Change in volume per atom and distance to the site's neighbours of point defects in crystals that contain titanium

The 10 point defects in crystals that contain titanium in the table are listed with their change in volume per atom and distance to the site's neighbours. These were obtained from calculations with HISS in the unnamed plane-wave code.

| crystal | crystal structure | defect | change in volume (%) | mean distance to neighbours (Å) |
|---|---|---|---|---|
| TiO2 | P4_2/mnm | Se-doped, cell of 48 atoms | 3.54 | 2.3948 |
| Ti10Ga6C | P-31m | Ge-doped, cell of 51 atoms | -0.17 | 2.8123 |
| TiZnO3 | R-3 | Hg-doped, cell of 40 atoms | 2.29 | 2.3076 |
| CaTiGeO5 | C2/c | Cl-doped, cell of 32 atoms | 3.85 | 2.1562 |
| TiRu | CsCl type | Co-doped, cell of 32 atoms | -0.61 | 2.6301 |
| Ti | hcp | Ni-doped, cell of 36 atoms | -1.21 | 2.8378 |
| Ti5Si3 | P6_3/mcm | Al-doped, cell of 48 atoms | 0.55 | 2.7236 |
| SrTiO3 | I4/mcm | S-doped, cell of 40 atoms | 3.40 | 2.2808 |
| Ti5Se4 | I4/m | Cl-doped, cell of 27 atoms | -0.77 | 2.5647 |
| Ti4As3 | I-43d | Sc-doped, cell of 28 atoms | 1.38 | 2.7782 |

In the table, Ni-doped Ti has the largest distance to the site's neighbours, at 2.8378 Å, and Cl-doped CaTiGeO5 has the smallest distance to the site's neighbours, at 2.1562 Å. In most cases, a crystal whose change in volume per atom is larger has a smaller distance to the site's neighbours. Compare Sc-doped Ti4As3 with Cl-doped Ti5Se4: the change in volume per atom is 1.38 % and -0.77 %, so Sc-doped Ti4As3 has the larger change in volume per atom. The distance to the site's neighbours of Sc-doped Ti4As3 (2.7782 Å) is nevertheless larger than that of Cl-doped Ti5Se4 (2.5647 Å). The 4 crystals that contain oxygen have a mean distance to the site's neighbours of 2.2849 Å. The others have a mean of 2.7245 Å.